This screening covered 8 films with (010) faces. Their electron affinity and minimum direct gap were computed with revPBE+D3(BJ) in VASP and are collected in the table. Before these calculations, all structures were relaxed with a different method, PBEsol.

\begin{tabular}{lrrrr}
\hline
crystal & crystal structure & film & electron affinity (eV) & minimum direct gap (eV) \\
\hline
Al5As3P2(010) & Cm & 5.9 Å & 5.02 & 0.567 \\
SrCl2(010) & – & 13 Å, Cl at the surface & 2.10 & 5.370 \\
Sr2BrCl3(010) & – & 13 Å, Br at the surface & 2.29 & 4.902 \\
CaCdS2O8(010) & Amm2 & 10.4 Å & 3.61 & 3.881 \\
Sr2ICl3(010) & – & 13 Å, I at the surface & 2.44 & 4.153 \\
ZnCd3Te4(010) & Cm & 11.3 Å & 3.49 & 1.719 \\
Sr2Cl3F(010) & – & 13 Å, F at the surface & 1.25 & 5.095 \\
In3Sb2P(010) & Imm2 & 20.1 Å & 4.14 & 0.301 \\
\hline
\end{tabular}

Crystals with a larger minimum direct gap tend to have a smaller electron affinity, though not without exceptions. The trend has exceptions. Al5As3P2(010) has a larger minimum direct gap than In3Sb2P(010) (0.567 eV against 0.301 eV), yet its electron affinity, 5.02 eV, is larger than that of In3Sb2P(010), 4.14 eV. Al5As3P2(010) has the largest electron affinity in the set, at 5.02 eV, while the smallest electron affinity belongs to Sr2Cl3F(010), at 1.25 eV.